A comparison of antimony vacancies by outward shift of the neighbours, defect formation energy and maximum shift of a host atom

This table contains 12 antimony vacancies together with their outward shift of the neighbours, defect formation energy and maximum shift of a host atom. None of the values were taken from elsewhere, since I calculated all of them with PBEsol in VASP.

| crystal | crystal structure | defect | mean outward shift of neighbours (Å) | defect formation energy (eV) | max. shift of a host atom (Å) |
|---|---|---|---|---|---|
| FeSbO3 | R3c | Sb vacancy, cell of 29 atoms | 0.3 | 2.863 | 0.586 |
| NiCuSb2 | P-3m1 | Sb vacancy, cell of 35 atoms | 0.1 | 1.782 | 0.166 |
| Zr2CuSb3 | P-4m2 | Sb vacancy (8-fold site), cell of 23 atoms | 0.0 | 3.502 | 0.061 |
| NaBeSb | P6_3/mmc | Sb vacancy, −1.6% biaxial strain in the (0001) plane, cell of 23 atoms | 0.0 | 3.873 | 0.049 |
| Mg3Sb2 | C2/m | Sb vacancy, −2% biaxial strain in the (10-10) plane, cell of 29 atoms | -0.1 | 1.271 | 0.463 |
| In3Sb2As | P3m1 | Sb vacancy (site 1 of 2), cell of 23 atoms | -0.2 | 2.018 | 0.452 |
| Al3SbAs2 | Imm2 | Sb vacancy, cell of 29 atoms | -0.3 | 3.040 | 0.671 |
| AlIn2Sb3 | P3m1 | Sb vacancy (next to 1 Al and 3 In), cell of 23 atoms | -0.3 | 2.166 | 0.795 |
| AlInSbP | Pmm2 | Sb vacancy, cell of 31 atoms | -0.5 | 1.794 | 0.694 |
| Ga3SbAsP | Imm2 | Sb vacancy, cell of 29 atoms | -0.5 | 1.681 | 0.652 |
| Ga2InSb3 | I-4m2 | Sb vacancy (next to 4 Ga), cell of 29 atoms | -0.5 | 2.989 | 0.649 |
| AlGa3Sb4 | Amm2 | Sb vacancy (next to 2 Al and 2 Ga), cell of 31 atoms | -0.6 | 2.978 | 0.731 |

There is a rough trend in the table. The crystals with a larger outward shift of the neighbours usually have a smaller maximum shift of a host atom. I noticed at least one case that does not fit. With 0.3 Å, the outward shift of the neighbours of the Sb vacancy in FeSbO3 is larger than the 0.0 Å of the Sb vacancy in Zr2CuSb3, but the maximum shift of a host atom of the Sb vacancy in FeSbO3 is larger, at 0.586 Å against 0.061 Å. The Sb vacancy in AlIn2Sb3 and the Sb vacancy in Ga3SbAsP also do not follow the pattern. With -0.3 Å, the Sb vacancy in AlIn2Sb3 has the larger outward shift of the neighbours of the two (the Sb vacancy in Ga3SbAsP has -0.5 Å), but its maximum shift of a host atom is larger: 0.795 Å for the Sb vacancy in AlIn2Sb3 and 0.652 Å for the Sb vacancy in Ga3SbAsP. If I only take the 3 crystals that contain gallium, the mean outward shift of the neighbours is -0.5 Å. The other crystals give a mean of -0.1 Å. The defect energies are for neutral defects, with atoms taken from or added to the pure elements.